### Change in volume per atom and density of states near the Fermi level of point defects in crystals that contain germanium

So what's in the table: 13 point defects in crystals that contain germanium, with change in volume per atom and density of states near the Fermi level for each, worked out using PBE+D3(BJ) in CP2K 2026.2.

```
crystal      crystal structure                      defect  change in volume (%)  DOS within 0.4 eV of the Fermi level (states/eV per atom)
Sr2Al2GaGe                Pmm2  Zn-doped, cell of 24 atoms                   0.1                                                      0.406
Si3Ge4Sn3C2               Pmm2                      25% As                   0.9                                                      0.261
GeSn                      R-3m                       25% P                  −0.8                                                      0.214
Si5Ge2C3                 I-4m2                     6.67% N                   0.3                                                      0.214
SiGeSn2                   Pmm2                      25% Sb                   3.7                                                      0.173
Rb2Zn3GeAs4               C222                       25% S                   0.4                                                      0.167
Si2Ge2C                    R3m                    8.33% Ga                   0.4                                                      0.155
Ge3Sn                     P3m1   P-doped, cell of 36 atoms                  −0.3                                                      0.147
Si3Ge2C                  I-4m2   P-doped, cell of 30 atoms                   3.3                                                      0.141
Ge2Sn                    P-3m1   B-doped, cell of 24 atoms                  −3.9                                                      0.137
SnGeSiC                    R3m  As-doped, cell of 28 atoms                  −0.6                                                      0.131
SiGeSn                    P3m1  In-doped, cell of 24 atoms                   1.6                                                      0.116
Ge                     diamond   C-doped, cell of 32 atoms                  −3.7                                                      0.045
```

SiGeSn2 with 25% Sb has the largest change in volume per atom here, 3.7 %. At the other end is B-doped Ge2Sn, with −3.9 %. Between density of states near the Fermi level and change in volume per atom there's no clear relation in this table. Averaged over the 7 crystals that contain silicon, change in volume per atom comes to 1.4 %. For all the others it's −1.4 %.